Computed bulk modulus and formation energy for crystals of four elements

Using MACE-MPA-0+D3(BJ) as implemented in MACE 0.3.16, we obtain the bulk modulus and formation energy of 11 crystals of four elements, shown in the table. We take the mean atomic mass from the formula, so it does not depend on the calculations.

| crystal | structure | mean atomic mass (u) | bulk modulus (GPa) | formation energy (eV/atom) |
|---|---|---|---|---|
| LaTaSn2O6 | R-3 | 65.3 | 79.25 | -2.5114 |
| BaTiSO2 | P4/mmm | 49.9 | 121.53 | -2.5970 |
| Ba2ScTaO6 | P4/mmm | 59.7 | 150.89 | -3.3946 |
| Ba2LaSbO6 | Fm-3m | 63.1 | 122.07 | -2.8740 |
| Zr2GeSnO8 | I-42m | 41.8 | 216.10 | -2.7027 |
| LaAl2BiO6 | P-3m1 | 49.8 | 156.83 | -2.7316 |
| SiGeSn2O8 | Cmm2 | 38.8 | 213.37 | -2.0948 |
| Ti2AlCuO6 | R3 | 28.2 | 201.28 | -2.7330 |
| ZrPtSe2S2 | Pm | 84.7 | 48.94 | -0.8756 |
| Lu2InSbO6 | R3 | 68.3 | 118.94 | -2.7040 |
| Mg2Cd4Te3Se3 | P3m1 | 93.2 | 40.97 | -0.6339 |

The bulk modulus ranges from 40.97 GPa for Mg2Cd4Te3Se3 to 216.10 GPa for Zr2GeSnO8. The mean atomic mass and the bulk modulus run in opposite directions, with a higher mean atomic mass generally going with a lower bulk modulus. Compared with Ti2AlCuO6, Zr2GeSnO8 has a higher mean atomic mass (41.8 u against 28.2 u) but a higher bulk modulus (216.10 GPa against 201.28 GPa), contrary to the trend.